Calculated values of maximum atomic spin moment and change in volume per atom follow for 13 point defects in crystals that contain cadmium. Method: PBEsol. Program: Quantum ESPRESSO.

```
crystal    crystal structure                                            defect  max. spin moment of an atom (μB)  change in volume (%)
HfCdAs2O8              I-4m2                        Si-doped, cell of 36 atoms                              0.13                 −1.18
Ga2CdO4               spinel                                           12.5% N                              0.45                  0.78
CdCuO2                  P3m1                                          12.5% Fe                              3.19                  0.74
CdSeO3                  Pnma                                           4.17% N                              0.45                  0.38
Zn2CdO3               P6_3mc                        As-doped, cell of 36 atoms                              0.26                  2.88
MgCdF4                  Cmmm  6.25% O, +1.5% biaxial strain in the (010) plane                              0.82                  0.17
Cd2SeS                 P-4m2                                            25% Mn                              3.99                 −4.41
ZnCdO2                  P3m1                        Ag-doped, cell of 32 atoms                              0.30                 −0.45
Al2CdS4                  I-4                        Au-doped, cell of 35 atoms                              0.24                 −0.55
Mg4CdO5                I-4m2                                             20% N                              0.78                  2.67
MgZnCdO3                P3m1                         P-doped, cell of 36 atoms                              0.35                  2.53
ZnIn4CdO8              F-43m                                           12.5% N                              0.49                  0.72
ZnCdSiO4          I2_12_12_1                         N-doped, cell of 28 atoms                              0.52                  0.82
```

The maximum atomic spin moment and the change in volume per atom appear unrelated across this table. Of the crystals listed, Cd2SeS with 25% Mn has the largest maximum atomic spin moment (3.99 μB). The smallest belongs to Si-doped HfCdAs2O8 (0.13 μB).